Here are 15 crystals of space group Pmm2. Their volume per atom, longitudinal speed of sound and transverse speed of sound were calculated with MACE-MPA-0 in MACE.

| crystal | volume per atom (Å³) | longitudinal speed of sound (km/s) | transverse speed of sound (km/s) |
|---|---|---|---|
| CdHgSeS | 28.64 | 3.1 | 1.46 |
| GaTlAsP | 25.65 | 3.7 | 1.84 |
| CdCuSeS | 23.38 | 3.8 | 1.63 |
| In3Cu4Sn | 18.33 | 3.3 | 1.48 |
| AlAg6Sn | 18.30 | 3.4 | 1.51 |
| CoAg2Sn | 17.02 | 3.6 | 1.62 |
| Co2AgSn | 15.05 | 3.9 | 1.85 |
| NiIrW2 | 14.26 | 5.1 | 2.56 |
| AlCuRu2 | 13.57 | 5.9 | 2.91 |
| SrCaNb2O6 | 13.47 | 6.9 | 3.45 |
| NiCu2Ru | 12.30 | 5.1 | 2.57 |
| Co11Rh | 11.26 | 6.0 | 3.19 |
| CoNi2Cu | 11.20 | 5.8 | 3.09 |
| Fe3Co2Ni7 | 11.19 | 6.2 | 3.35 |
| HfNbW2C4 | 11.17 | 6.2 | 3.07 |

A higher longitudinal speed of sound usually goes with a smaller volume per atom. Compare SrCaNb2O6 and CoNi2Cu: the longitudinal speed of sound of SrCaNb2O6 is higher (6.9 km/s against 5.8 km/s), while its volume per atom is larger (13.47 Å³ against 11.20 Å³). The largest volume per atom belongs to CdHgSeS (28.64 Å³) and the smallest to HfNbW2C4 (11.17 Å³). Keep in mind that this type of calculation doesn't establish that every crystal listed can be made. Some are hypothetical.